Computed bulk modulus, formation energy, elastic constant C13 and minimum optical phonon frequency of selected crystals that contain carbon

The table below lists the bulk modulus, formation energy, elastic constant C13 and minimum optical phonon frequency of 15 crystals that contain carbon, calculated with PET-OMAD-S in UPET 0.3.1.

```
crystal,bulk modulus (GPa),formation energy (eV/atom),C13 (GPa),min. optical phonon at Γ (cm⁻¹)
Zr5HfCN5 (P3m1),236,-1.8275,165,82
HfTi4CN4 (R3m),252,-1.7623,169,107
Ti3CN2 (P-3m1),264,-1.6566,165,190
Ti3VC2N2 (R-3m),274,-1.3788,180,166
Ti3VC2N2 (R3m),262,-1.3257,171,153
Zr3HfC3N (R3m),226,-1.2538,140,111
Ti2WCN2 (P3m1),274,-1.1665,209,120
Ta2W3C2N3 (P3m1),353,-0.6871,205,78
ZrNbWC3 (P3m1),282,-0.5249,205,110
Ta2Nb2BC (P-3m1),197,-0.4720,119,56
SrScB4C4 (P4/m),158,-0.3116,35,119
Si9C (I-4m2),101,0.1403,69,101
In2CS (R3m),71,0.2572,34,66
HfGeSnC (P3m1),99,0.3976,65,60
Sb4C3 (R-3m),56,1.1702,20,-486
```

The highest elastic constant C13 here is that of Ti2WCN2, 209 GPa, and the lowest is found for Sb4C3, 20 GPa. The bulk modulus and the elastic constant C13 broadly move together. A crystal with a higher bulk modulus will usually have a higher elastic constant C13, though not always. Compare Ti3CN2 with HfTi4CN4: Ti3CN2 has the higher bulk modulus (264 GPa against 252 GPa) but the lower elastic constant C13 (165 GPa against 169 GPa). The mean elastic constant C13 is 176 GPa among the 8 crystals that contain nitrogen and 78 GPa among the remainder.

When reading the phonon frequencies, treat any negative value as an imaginary frequency. Such a frequency indicates that this form of the structure is not stable.